For 14 films that contain nitrogen, we calculated the band gap and ionisation energy with r2SCAN as implemented in VASP 6.6.1. The calculations used structures that had previously been relaxed with PBEsol.

| crystal | crystal structure | film | band gap (eV) | ionisation energy (eV) |
|---|---|---|---|---|
| Al5AsP2N2(11-20) | R3m | 5.4 Å | 0.85 | 5.365 |
| YScInN3(100) | C2/m | 14.7 Å | 0.87 | 3.233 |
| Sc3AlN4(100) | I4/mmm | 8.8 Å | 0.88 | 3.711 |
| Li2ZrN2(10-11) | P-3m1 | 10.0 Å | 1.56 | 3.565 |
| ScInN2(110) | P4/mmm | 11.4 Å | 0.42 | 3.859 |
| BaCSNCl(010) | P2_1/m | 4.6 Å | 4.61 | 6.710 |
| AlWN2(11-20) | P3m1 | 5.9 Å | 0.45 | 3.878 |
| InN(11-20) | wurtzite | 10.6 Å | 0.57 | 5.471 |
| NbNO(010) | P2_1/c | 5.0 Å | 1.20 | 3.248 |
| SrZnNF(100) | P4/nmm | 3.7 Å | 1.17 | 3.047 |
| YScIn2N4(010) | Cm | 6.6 Å | 0.53 | 4.163 |
| B2AsN(010) | C2/m | 5.3 Å | 0.27 | 5.359 |
| AlN(110) | zinc blende | 9.3 Å | 3.11 | 5.910 |
| TaNO(001) | P2_1/c | 5.1 Å | 2.28 | 7.139 |

In this table, the ionisation energy and the band gap show no clear relation.